Listed here are 10 crystals that contain gallium with their effective electron mass, band gap and density. I obtained every value from PBEsol calculations run in CP2K.

| crystal | structure | electron mass (mₑ) | band gap (eV) | density (g/cm³) |
|---|---|---|---|---|
| LiGaF4 | P-43m | 0.705 | 5.36 | 3.293 |
| SrYGaO4 | I4mm | 0.555 | 3.75 | 5.842 |
| AlGaO3 | R32 | 0.300 | 3.73 | 5.179 |
| LiGaSe2 | I-42d | 0.222 | 1.94 | 4.167 |
| Lu2GaInO6 | P-6m2 | 0.314 | 1.83 | 8.099 |
| GaP | zinc blende | 0.314 | 1.47 | 4.114 |
| AlGa2AsP2 | I-4m2 | 0.117 | 1.21 | 3.921 |
| ScGa2BP4 | Pm | 0.470 | 0.53 | 3.468 |
| Al2Ga2InAs5 | Cm | 0.039 | 0.53 | 4.650 |
| GaIn3P4 | Amm2 | 0.049 | 0.43 | 4.589 |

Where the effective electron mass is larger, the band gap tends to be larger too. ScGa2BP4 goes against this. Its effective electron mass is larger than that of LiGaSe2 (0.470 mₑ against 0.222 mₑ), yet its band gap is smaller (0.53 eV against 1.94 eV).